### Crystals with the rock-salt structure and their calculated Fermi velocity and lattice parameter a

Below are the Fermi velocity and lattice parameter a of 7 crystals with the rock-salt structure. They were calculated with AM05. The program was SIESTA 5.4.2. The column for mean atomic mass needs no calculation. It is taken from the chemical formula.

```
crystal  mean Fermi velocity (×10⁵ m/s)  a (Å)  mean atomic mass (u)
TiN                                 7.4   4.21                 30.94
VN                                  4.5   4.08                 32.47
ZrN                                10.6   4.56                 52.62
CdSe                                3.8   5.65                 95.69
HfN                                11.3   4.50                 96.25
ZnTe                                6.4   5.64                 96.49
CdTe                                5.7   6.03                120.00
```

The largest lattice parameter a belongs to CdTe. The smallest lattice parameter a belongs to VN. Where the lattice parameter a is larger, the mean atomic mass is usually higher too. TiN and VN go against this tendency. The lattice parameter a of TiN is larger, at 4.21 Å against 4.08 Å. Yet its mean atomic mass is lower, at 30.94 u against 32.47 u. In lattice parameter a, ZrN and HfN hardly differ (4.56 Å and 4.50 Å). In mean atomic mass they differ clearly (52.62 u and 96.25 u). Take TiN 4.21 Å, ZrN 4.56 Å, HfN 4.50 Å. These crystals differ in one element only, which moves down its group. The lattice parameter a does not change in one direction throughout. Of the crystals in the table, 4 contain nitrogen. For these, the lattice parameter a averages 4.34 Å. For the rest, it averages 5.77 Å.